I calculated the volumes per atom for 13 crystals of space group C2/m with PBE, using VASP 6.6.1, and put the results in the table below. The mean atomic mass column comes straight from the formula, not from the calculations. With PBE, volumes are usually a bit larger than measured ones, and densities correspondingly a bit low.

```
crystal     mean atomic mass (u)  volume per atom (Å³)
ZrH5                       16.04                  6.31
HfBe2Si2                   50.54                 14.22
Si4Se3                     49.89                 19.67
Ge2Sn                      87.99                 23.25
Ba                        137.33                 64.78
CuH8                        7.96                 10.16
VAl4N5                     22.89                  8.54
Sb2Te4O                   109.99                 37.47
Y2GeS4                     54.10                 24.71
SrIn2Te2S2                 90.94                 32.65
Os                        190.23                 14.33
FeCo3Ge4                   65.40                 13.58
Li2Si3                     19.63                 14.43
```

Ba has the largest volume per atom in the table (64.78 Å³), and ZrH5 has the smallest volume per atom (6.31 Å³). As a rule, a higher mean atomic mass goes along with a larger volume per atom in this table, though it doesn't hold for every pair. One exception is Os compared with Y2GeS4: the mean atomic mass of Os is higher (190.23 u against 54.10 u), but its volume per atom is smaller, at 14.33 Å³ against 24.71 Å³.